The table lists formation energy, volume per atom and maximum atomic spin moment for 10 crystals of space group P-6m2, calculated with rev-vdW-DF2 in VASP. Unlike the other columns, the mean atomic mass follows from the formula alone. Some of these crystals exist only on paper, and calculations of this kind do not show which can be made.

```
crystal    formation energy (eV/atom)  volume per atom (Å³)  mean atomic mass (u)  max. spin moment of an atom (μB)
CrMoTe4                         -0.14                  25.4                 109.7                             2.308
VCrTe4                          -0.18                  24.3                 102.2                             0.820
VCoTe4                          -0.19                  24.2                 103.4                             0.740
VPtTe2Se2                       -0.13                  23.0                 109.9                             0.577
VReTe2Se2                       -0.19                  22.8                 108.4                             0.773
CrWSb2Cl2                       -0.16                  22.3                  91.7                             3.596
VWTe2S2                         -0.55                  21.0                  92.4                             0.682
VWSe4                           -0.63                  20.3                  91.8                             0.837
VFeBr2N2                        -0.29                  16.7                  49.1                             3.304
Fe2SeSO                         -0.54                  14.0                  47.7                             2.733
```

The largest maximum atomic spin moment belongs to CrWSb2Cl2 (3.596 μB), the smallest to VPtTe2Se2 (0.577 μB). Broadly, a crystal with a higher mean atomic mass has a smaller maximum atomic spin moment.

An exception: CrMoTe4 has the higher mean atomic mass (109.7 u against 92.4 u for VWTe2S2) but a larger maximum atomic spin moment (2.308 μB against 0.682 μB). Mean maximum atomic spin moment: 1.105 μB for the 7 crystals that contain vanadium, 2.879 μB for the others.